This entry collects the density of states near the Fermi level and maximum atomic spin moment of 11 point defects in crystals that contain copper. All values come from PBEsol calculations run in GPAW.

```
crystal,crystal structure,defect,DOS within 0.4 eV of the Fermi level (states/eV per atom),max. spin moment of an atom (μB)
CoCu,WC type,"Cu vacancy, cell of 35 atoms",1.04,1.578
CoNiCu2,I-4m2,20% Fe,1.03,2.725
Ti2AlCu,P4/mmm,"B interstitial, cell of 33 atoms",0.96,0.282
CoCuPt,P3m1,25% Ag,0.95,1.768
Co3Cu2,P-3m1,16.7% Ru,0.84,1.656
CoCu2Ag,Pmm2,25% Li,0.80,1.513
TiVIn3Cu3,P4mm,"V vacancy, cell of 31 atoms",0.66,1.278
Cr4FeCuS8,F-43m,6.25% P,0.56,2.621
MgCu2O3,Pmmn,12.5% Fe,0.41,2.900
Cu2AgPt,Pmm2,25% Mn,0.40,3.582
Al2Cu,antifluorite,"Fe-doped, cell of 24 atoms",0.37,0.887
```

Plotted against each other, the density of states near the Fermi level and the maximum atomic spin moment of these crystals scatter without a clear trend. No crystal here exceeds the Cu vacancy in CoCu in density of states near the Fermi level, and none falls below Fe-doped Al2Cu, whose value of 0.37 states/eV per atom compares with 1.04 states/eV per atom for the Cu vacancy in CoCu.